Volume per atom, density of states near the Fermi level and formation energy in crystals of four elements

The volume per atom, density of states near the Fermi level and formation energy of 10 crystals of four elements were calculated with PBEsol in VASP and are tabulated below.

| crystal | volume per atom (Å³) | DOS within 0.2 eV of the Fermi level (states/eV per atom) | formation energy (eV/atom) |
|---|---|---|---|
| YInB2N4 (Pmmm) | 10.535 | 0.4 | 0.74 |
| BaNbAl2O6 (R32) | 10.818 | 0.5 | -2.61 |
| BaHfTi2O6 (R32) | 11.963 | 0.4 | -3.00 |
| Sr2ZnOsO6 (Fm-3m) | 12.356 | 0.4 | -1.99 |
| Sr2ZrRuO6 (Amm2) | 13.064 | 0.4 | -2.61 |
| Zn3GaNi3Sb (Amm2) | 13.495 | 0.4 | -0.08 |
| TiAlCoAg (Pmmm) | 14.135 | 0.9 | -0.15 |
| Ga2InAsN2 (Cm) | 15.866 | 0.0 | -0.19 |
| CoCuAgBi (P3m1) | 17.465 | 0.8 | 0.56 |
| MgPbAsP (R3m) | 27.596 | 0.2 | -0.02 |

Ga2InAsN2 has the lowest density of states near the Fermi level (0.0 states/eV per atom), and TiAlCoAg the highest (0.9 states/eV per atom). Here density of states near the Fermi level gives no clear indication of volume per atom.